### Calculated maximum atomic spin moment and formation energy for crystals that contain aluminium

The table lists maximum atomic spin moment and formation energy for 9 crystals that contain aluminium, calculated at the PBE level with VASP 6.6.1.

```
crystal      structure  max. spin moment of an atom (μB)  formation energy (eV/atom)
TiAlRu            I4mm                              0.49                      -0.587
Al3Co2Rh        P4/mmm                              0.21                      -0.754
AlCoAg            P3m1                              1.16                       0.061
Al3CoN             R3m                              0.57                      -0.130
YMnAl3            Pnma                              1.99                      -0.337
ZrMn2Al6Fe4       Immm                              2.36                      -0.364
Mn2Al3InCo2       Fmmm                              1.95                      -0.159
EuAl3Ga           I4mm                              6.55                      -0.372
AlFe3C           Pm-3m                              1.11                      -0.189
```

Knowing the formation energy of a crystal here says little about its maximum atomic spin moment. The formation energy ranges from -0.754 eV/atom for Al3Co2Rh to 0.061 eV/atom for AlCoAg.